This table gathers calculated maximum zone-centre phonon frequency without LO shift, minimum optical phonon frequency and Poisson's ratio for 17 crystals that contain palladium. The calculations were done in LAMMPS with EAM.

```json
[
  {"crystal": "AgAu3Pd4", "structure": "C2/m", "max. phonon at Γ, no LO shift (cm⁻¹)": 179.37, "min. optical phonon at Γ (cm⁻¹)": 51.14, "Poisson's ratio": 0.3965},
  {"crystal": "CoCuAu2Pd2", "structure": "Pm", "max. phonon at Γ, no LO shift (cm⁻¹)": 219.26, "min. optical phonon at Γ (cm⁻¹)": 62.66, "Poisson's ratio": 0.3824},
  {"crystal": "Fe3Co2Ni6Pd", "structure": "Pm", "max. phonon at Γ, no LO shift (cm⁻¹)": 299.37, "min. optical phonon at Γ (cm⁻¹)": 65.78, "Poisson's ratio": 0.3349},
  {"crystal": "CoNi2Pd", "structure": "P3m1", "max. phonon at Γ, no LO shift (cm⁻¹)": 290.76, "min. optical phonon at Γ (cm⁻¹)": 70.30, "Poisson's ratio": 0.3372},
  {"crystal": "Pd5Mo", "structure": "P-62m", "max. phonon at Γ, no LO shift (cm⁻¹)": 198.33, "min. optical phonon at Γ (cm⁻¹)": 71.56, "Poisson's ratio": 0.3929},
  {"crystal": "NiPdPt2", "structure": "Pmmm", "max. phonon at Γ, no LO shift (cm⁻¹)": 217.94, "min. optical phonon at Γ (cm⁻¹)": 72.31, "Poisson's ratio": 0.3838},
  {"crystal": "CoNi2Pd", "structure": "R3m", "max. phonon at Γ, no LO shift (cm⁻¹)": 294.78, "min. optical phonon at Γ (cm⁻¹)": 75.35, "Poisson's ratio": 0.3342},
  {"crystal": "NiAg2Pd", "structure": "Pmmm", "max. phonon at Γ, no LO shift (cm⁻¹)": 209.57, "min. optical phonon at Γ (cm⁻¹)": 77.56, "Poisson's ratio": 0.3677},
  {"crystal": "Fe2Ni4PdPt", "structure": "Amm2", "max. phonon at Γ, no LO shift (cm⁻¹)": 281.00, "min. optical phonon at Γ (cm⁻¹)": 83.48, "Poisson's ratio": 0.3599},
  {"crystal": "Fe2Ni2PdPt3", "structure": "Pmm2", "max. phonon at Γ, no LO shift (cm⁻¹)": 250.94, "min. optical phonon at Γ (cm⁻¹)": 85.68, "Poisson's ratio": 0.3754},
  {"crystal": "NiPd", "structure": "C2/m", "max. phonon at Γ, no LO shift (cm⁻¹)": 253.30, "min. optical phonon at Γ (cm⁻¹)": 85.77, "Poisson's ratio": 0.3692},
  {"crystal": "Co3Pd3Pt2", "structure": "P4mm", "max. phonon at Γ, no LO shift (cm⁻¹)": 257.17, "min. optical phonon at Γ (cm⁻¹)": 90.09, "Poisson's ratio": 0.3715},
  {"crystal": "Co3Pd", "structure": "Pmmm", "max. phonon at Γ, no LO shift (cm⁻¹)": 284.41, "min. optical phonon at Γ (cm⁻¹)": 113.37, "Poisson's ratio": 0.3584},
  {"crystal": "CoNi2Pd", "structure": "C2/m", "max. phonon at Γ, no LO shift (cm⁻¹)": 284.17, "min. optical phonon at Γ (cm⁻¹)": 115.05, "Poisson's ratio": 0.3389},
  {"crystal": "Fe3NiPdPt", "structure": "P3m1", "max. phonon at Γ, no LO shift (cm⁻¹)": 283.93, "min. optical phonon at Γ (cm⁻¹)": 118.13, "Poisson's ratio": 0.3581},
  {"crystal": "CoNiPdPt", "structure": "Pmmm", "max. phonon at Γ, no LO shift (cm⁻¹)": 258.26, "min. optical phonon at Γ (cm⁻¹)": 120.95, "Poisson's ratio": 0.3703},
  {"crystal": "Ni2PdPt", "structure": "I-4m2", "max. phonon at Γ, no LO shift (cm⁻¹)": 242.96, "min. optical phonon at Γ (cm⁻¹)": 140.40, "Poisson's ratio": 0.3800}
]
```

The Poisson's ratio and the maximum zone-centre phonon frequency without LO shift mostly move in opposite directions here. Fe2Ni2PdPt3 and NiAg2Pd go against this. Although Fe2Ni2PdPt3 has the higher Poisson's ratio of the two, 0.3754 against 0.3677, its maximum zone-centre phonon frequency without LO shift is higher, 250.94 cm⁻¹ against 209.57 cm⁻¹.